### Crystals of space group C2/c that contain carbon and their mean nearest-neighbour distance, formation energy, lattice parameter c and density

We have now calculated the mean nearest-neighbour distance, formation energy, lattice parameter c and density for 7 crystals of space group C2/c that contain carbon, using PBE in CP2K, and the results are collected in the table.

```
crystal   mean nearest-neighbour distance (Å)  formation energy (eV/atom)  c (Å)  density (g/cm³)
Ti3CN2                                  2.124                      -1.534  5.245             5.19
Ta3WC4                                  2.196                      -0.496  5.422            14.80
HfTaVC3                                 2.174                      -0.717  5.430            11.40
HfTaWC3                                 2.206                      -0.582  5.468            14.39
HfTaMoC3                                2.216                      -0.589  5.476            12.15
Ta2NbC3                                 2.222                      -0.693  5.477            12.14
TaNb2C3                                 2.229                      -0.643  5.494             9.88
```

As a rough rule here, the larger the lattice parameter c, the larger the mean nearest-neighbour distance. HfTaVC3 and Ta3WC4 go against this. The lattice parameter c of HfTaVC3 is larger (5.430 Å versus 5.422 Å), but its mean nearest-neighbour distance, 2.174 Å, is smaller than the 2.196 Å of Ta3WC4. None of the other crystals reaches the lattice parameter c of TaNb2C3, which is 5.494 Å, and none goes below that of Ti3CN2, which is 5.245 Å.